This entry lists 11 crystals of space group Cm together with their volume per atom, band gap and effective hole mass, which I obtained from PBE+D3(BJ) calculations in SIESTA 5.4.2.

| crystal | volume per atom (Å³) | band gap (eV) | hole mass (mₑ) |
|---|---|---|---|
| Al3InO6 | 10.690 | 2.915 | 2.551 |
| AlGaInSe2S | 25.274 | 1.142 | 0.329 |
| Al2Ga2As3P | 22.550 | 1.099 | 0.229 |
| Al2GaIn3N6 | 13.248 | 0.975 | 0.395 |
| Ga4Se3S | 23.790 | 0.936 | 0.237 |
| MgZn6CdO8 | 12.649 | 0.935 | 0.546 |
| Ga8TeSe6S | 24.833 | 0.654 | 0.194 |
| ZnIn2Te3Se | 32.180 | 0.579 | 0.172 |
| Ga4In4As3P5 | 24.174 | 0.533 | 0.106 |
| Ga4TeSe3 | 26.034 | 0.531 | 0.164 |
| Cd6Te3Se2S | 31.355 | 0.457 | 0.177 |

The largest effective hole mass here belongs to Al3InO6, at 2.551 mₑ. At the other end is Ga4In4As3P5, with 0.106 mₑ. As a rule, a larger band gap goes with a larger effective hole mass in this table. Al2Ga2As3P does not fit this: its band gap is larger than that of MgZn6CdO8 (1.099 eV against 0.935 eV), yet its effective hole mass is smaller (0.229 mₑ against 0.546 mₑ). The 4 crystals that contain aluminium have a mean effective hole mass of 0.876 mₑ, the others one of 0.228 mₑ.